**Table of band gap and bulk modulus for crystals of two elements**

The following table contains calculated values: the band gap and bulk modulus of 11 crystals of two elements, obtained with revPBE+D3(BJ) in CP2K 2026.2.

```
crystal    structure  band gap (eV)  bulk modulus (GPa)
InTe        P6_3/mmc            0.3               26.94
CdTe     zinc blende            0.8               43.55
AgTe3          Im-3m            0.0               62.59
AlSb       rock salt            0.0               72.67
CdO         wurtzite            0.0               92.15
AlP        rock salt            0.0              117.35
InN         wurtzite            0.0              126.91
Ag3Au     Cu3Au type            0.0              136.53
MgO        rock salt            4.7              155.41
LuB2          P6/mmm            0.0              188.49
SiO2        I4_1/amd            6.2              229.24
```

Knowing the bulk modulus of a crystal in this table does not allow a reliable estimate of its band gap. The highest bulk modulus is found for SiO2 and the lowest for InTe. Separating the 3 crystals that contain tellurium from the others gives mean bulk moduli of 44.36 GPa and 139.84 GPa, respectively.